Elastic constant C44, elastic constant C33, phonon-limited resistivity at 300 K and Poisson's ratio of crystals of the NiAs type

Using r2SCAN in the unnamed code, we obtained the elastic constant C44, elastic constant C33, phonon-limited resistivity at 300 K and Poisson's ratio of 8 crystals of the NiAs type. The table shows them.

```
crystal	C44 (GPa)	C33 (GPa)	resistivity from phonons at 300 K (μΩ cm)	Poisson's ratio
ScTe	63	113	45.1	0.265
ScSe	76	157	35.4	0.248
PdSb	45	177	14.6	0.363
NiSb	68	197	8.4	0.297
AlAg	34	198	9.7	0.353
ScS	88	202	27.5	0.234
NiS	6	220	42.2	0.446
PtSb	27	242	18.4	0.385
```

Here, knowing the elastic constant C33 says little about the phonon-limited resistivity at 300 K. The phonon-limited resistivity at 300 K ranges from 8.4 μΩ cm for NiSb to 45.1 μΩ cm for ScTe.